Crystals of four elements, density of states near the Fermi level and Fermi velocity

The numbers in this table are calculated, not measured: density of states near the Fermi level and Fermi velocity for 9 crystals of four elements, from r2SCAN+rVV10 runs in VASP. The crystal structures were relaxed beforehand with rev-vdW-DF2. The column for mean atomic mass is just taken from the formula, no calculation involved.

| crystal | DOS within 0.2 eV of the Fermi level (states/eV per atom) | mean atomic mass (u) | mean Fermi velocity (×10⁵ m/s) |
|---|---|---|---|
| SnPbTeC (R3m) | 0.3 | 116 | 9.1 |
| TiPbSeC (P3m1) | 0.4 | 87 | 6.2 |
| PdPtTeS (R3m) | 0.5 | 115 | 5.8 |
| GePbCS (P3m1) | 0.5 | 81 | 5.6 |
| AlTlPN (P3m1) | 0.4 | 69 | 5.5 |
| GeSnPbC (R3m) | 0.2 | 103 | 4.8 |
| NbSiSnC (R3m) | 0.5 | 63 | 4.7 |
| ZrBeTeC (R3m) | 0.7 | 60 | 3.9 |
| TiSiSnC (R3m) | 0.5 | 52 | 2.9 |

The Fermi velocity of SnPbTeC is highest in the table at 9.1 ×10⁵ m/s, while that of TiSiSnC is lowest at 2.9 ×10⁵ m/s. There is a general tendency for a higher Fermi velocity to come with a higher mean atomic mass.

GePbCS and GeSnPbC don't fit this. The Fermi velocity of GePbCS is higher (5.6 ×10⁵ m/s vs. 4.8 ×10⁵ m/s), but its mean atomic mass of 81 u is lower than the 103 u of GeSnPbC. Splitting the table: the 4 crystals that contain lead average 6.4 ×10⁵ m/s in Fermi velocity, the rest 4.6 ×10⁵ m/s.